# Calculated minimum direct gaps of crystals that contain oxygen

The table lists the minimum direct gaps of 13 crystals that contain oxygen, calculated with HSE06@PBE in GPAW. Before these calculations, the structures had been relaxed with PBE. Mean atomic mass: taken from the formula, not from the calculations.

| crystal | minimum direct gap (eV) | mean atomic mass (u) |
|---|---|---|
| AlNO4 (P3_121) | 7.62 | 17.50 |
| MgO (P4_2/mnm) | 4.94 | 20.15 |
| Na2SO4 (Fddd) | 6.79 | 20.29 |
| Mg4SiSnO8 (P2/m) | 5.06 | 26.57 |
| ZnSiO3 (C2/m) | 4.55 | 28.29 |
| Ca3BAsO3 (P6_3/mmc) | 2.92 | 31.75 |
| KNbO3 (Amm2) | 4.91 | 36.00 |
| AlGaIn2O6 (P-6m2) | 3.50 | 42.23 |
| TaAlO4 (Cmc2_1) | 5.10 | 45.32 |
| Zr2HfGeO8 (Cm) | 5.46 | 46.80 |
| Sr2ZrSnO6 (I4/m) | 5.70 | 48.12 |
| Na2PtO3 (Fddd) | 3.15 | 48.18 |
| ZrHf3O8 (Amm2) | 6.46 | 62.89 |

There is no clear relation between the minimum direct gap and the mean atomic mass of these crystals. Minimum direct gap: maximum 7.62 eV (AlNO4), minimum 2.92 eV (Ca3BAsO3).